Table of degrees of spin polarisation near the Fermi level for crystals of three elements

For 10 crystals of three elements I calculated the degrees of spin polarisation near the Fermi level with LDA, running the calculations in SIESTA. The results are in the table that follows. The crystal structures used here had already been relaxed with PBE. The mean atomic mass is given by the formula and does not depend on the calculations.

```
crystal	structure	mean atomic mass (u)	degree of spin polarisation (%)
CoPdB	Fmmm	58.7	46.96
Nb3CrN4	R-3m	48.3	3.22
Fe2Co2Ni3	I4mm	57.9	53.64
KMnP	P4/nmm	41.7	47.87
Mn2CoSi	F-43m	49.2	93.70
MnCoB	Fmmm	41.6	15.33
Fe3Ni2Pt	Cmmm	80.0	46.90
Ti4Co5Ni	P4/mmm	54.5	9.81
SrRuS3	cubic perovskite	57.0	0.96
MnZn2Cu	P4/mmm	62.3	34.56
```

The mean atomic mass and the degree of spin polarisation near the Fermi level do not appear to be related in any clear way here.